**Calculated values: surface energy and mean nearest-neighbour distance of films with (110) faces**

Listed here are the surface energy and mean nearest-neighbour distance of 15 films with (110) faces. Each value was computed with SevenNet-l3i5 in SevenNet 0.13.0.

| crystal | crystal structure | film | surface energy (J/m²) | mean nearest-neighbour distance (Å) |
|---|---|---|---|---|
| Ru(110) | fcc | 4.0 Å | 3.1 | 2.5055 |
| NiRu(110) | P4/mmm | 5.5 Å | 2.3 | 2.5896 |
| FeNi(110) | P4/mmm | 6.9 Å | 2.3 | 2.3845 |
| VAlCoCu(110) | P4mm | 5.9 Å | 1.9 | 2.4859 |
| TiC(110) | zinc blende | 11.7 Å | 1.8 | 2.0066 |
| TaMnAlIr(110) | F-43m | 6.4 Å | 1.7 | 2.5477 |
| AlFe3(110) | Fm-3m | 8.1 Å | 1.5 | 2.4483 |
| Fe3Ni(110) | Fm-3m | 4.0 Å | 1.4 | 2.3444 |
| LiMg2Pt(110) | Heusler | 11.3 Å | 0.6 | 2.7221 |
| LiMg2Ag(110) | Heusler | 4.7 Å | 0.5 | 2.8396 |
| Li3In(110) | Fm-3m | 4.7 Å | 0.4 | 2.8186 |
| PbS(110) | rock salt | 10.4 Å | 0.4 | 2.8684 |
| LiZn(110) | CsCl type | 8.6 Å | 0.4 | 2.6424 |
| PbBi(110) | P4/mmm | 9.8 Å | 0.2 | 3.3237 |
| AuSn4(110) | Ccce | 5.8 Å | 0.2 | 2.8299 |

A higher surface energy goes with a smaller mean nearest-neighbour distance in most cases here. Compare NiRu(110) and Fe3Ni(110). The surface energy is higher for NiRu(110) (2.3 J/m²) than for Fe3Ni(110) (1.4 J/m²). The mean nearest-neighbour distance is larger for NiRu(110) (2.5896 Å) than for Fe3Ni(110) (2.3444 Å). The mean surface energy is 0.5 J/m² for the 4 crystals that contain lithium and 1.5 J/m² for the rest.